### Computed values of defect formation energy and gap between filled and empty levels for point defects in crystals that contain selenium

For 17 point defects in crystals that contain selenium, the defect formation energy and gap between filled and empty levels given below were calculated with PBEsol, using GPAW.

```json
[
  {"crystal": "NaCuSe", "crystal structure": "P4/nmm", "defect": "Xe interstitial, cell of 25 atoms", "defect formation energy (eV)": 5.0, "gap between filled and empty levels (eV)": 0.000},
  {"crystal": "Zn5Se2S3", "crystal structure": "R3m", "defect": "S vacancy (site 1 of 3), cell of 29 atoms", "defect formation energy (eV)": 3.7, "gap between filled and empty levels (eV)": 1.549},
  {"crystal": "ZnSe2", "crystal structure": "Pa-3", "defect": "Se-on-Zn antisite, cell of 24 atoms", "defect formation energy (eV)": 3.5, "gap between filled and empty levels (eV)": 0.000},
  {"crystal": "Bi2SeO2", "crystal structure": "I4/mmm", "defect": "O vacancy, cell of 24 atoms", "defect formation energy (eV)": 3.3, "gap between filled and empty levels (eV)": 0.585},
  {"crystal": "InCuSe2", "crystal structure": "I-42d", "defect": "In interstitial, cell of 33 atoms", "defect formation energy (eV)": 2.4, "gap between filled and empty levels (eV)": 0.000},
  {"crystal": "Bi3SbTe3Se3", "crystal structure": "–", "defect": "Te vacancy (next to 4 Bi and 2 Sb), sheet, cell of 19 atoms", "defect formation energy (eV)": 1.8, "gap between filled and empty levels (eV)": 0.000},
  {"crystal": "Sb2Te2Se", "crystal structure": "–", "defect": "Sb vacancy (next to 3 Se and 3 Te), sheet, cell of 34 atoms", "defect formation energy (eV)": 1.7, "gap between filled and empty levels (eV)": 0.000},
  {"crystal": "GaCuSe2", "crystal structure": "I-42d", "defect": "Ga-on-Cu antisite, cell of 32 atoms", "defect formation energy (eV)": 1.5, "gap between filled and empty levels (eV)": 0.000},
  {"crystal": "Ge3TeSeS", "crystal structure": "Cm", "defect": "Ge-on-Se antisite, cell of 24 atoms", "defect formation energy (eV)": 1.5, "gap between filled and empty levels (eV)": 0.000},
  {"crystal": "Zn2TeSe", "crystal structure": "P3m1", "defect": "Se interstitial, +3% biaxial strain in the (0001) plane, cell of 37 atoms", "defect formation energy (eV)": 1.3, "gap between filled and empty levels (eV)": 0.564},
  {"crystal": "FeSbSe3", "crystal structure": "R3", "defect": "Sb interstitial, cell of 31 atoms", "defect formation energy (eV)": 1.2, "gap between filled and empty levels (eV)": 0.000},
  {"crystal": "BiSb3Te3Se3", "crystal structure": "–", "defect": "Se-on-Sb antisite (next to 3 Se), sheet, cell of 20 atoms", "defect formation energy (eV)": 1.1, "gap between filled and empty levels (eV)": 0.000},
  {"crystal": "Sn3Te2Se", "crystal structure": "P-3m1", "defect": "Sn vacancy (next to 6 Te), cell of 23 atoms", "defect formation energy (eV)": 0.8, "gap between filled and empty levels (eV)": 0.000},
  {"crystal": "PdSeS", "crystal structure": "Pca2_1", "defect": "Pd interstitial, cell of 25 atoms", "defect formation energy (eV)": 0.6, "gap between filled and empty levels (eV)": 0.000},
  {"crystal": "Zn2SeS", "crystal structure": "P-4m2", "defect": "Se-on-S antisite, cell of 32 atoms", "defect formation energy (eV)": 0.3, "gap between filled and empty levels (eV)": 1.543},
  {"crystal": "SnSe", "crystal structure": "rock salt", "defect": "Sn vacancy, cell of 31 atoms", "defect formation energy (eV)": 0.0, "gap between filled and empty levels (eV)": 0.000},
  {"crystal": "Cd2SeS", "crystal structure": "P-4m2", "defect": "S-on-Se antisite, +3% biaxial strain in the (001) plane, cell of 32 atoms", "defect formation energy (eV)": -0.1, "gap between filled and empty levels (eV)": 0.562}
]
```

The Xe interstitial in NaCuSe has the highest defect formation energy in the table, 5.0 eV. The lowest value, -0.1 eV, belongs to the S-on-Se antisite in Cd2SeS. The values show no systematic dependence of the gap between filled and empty levels on the defect formation energy. The 3 crystals that contain copper have a mean defect formation energy of 3.0 eV, the others a mean of 1.5 eV.

The pure elements serve as the reference for exchanged atoms in the defect energies, all defects being neutral.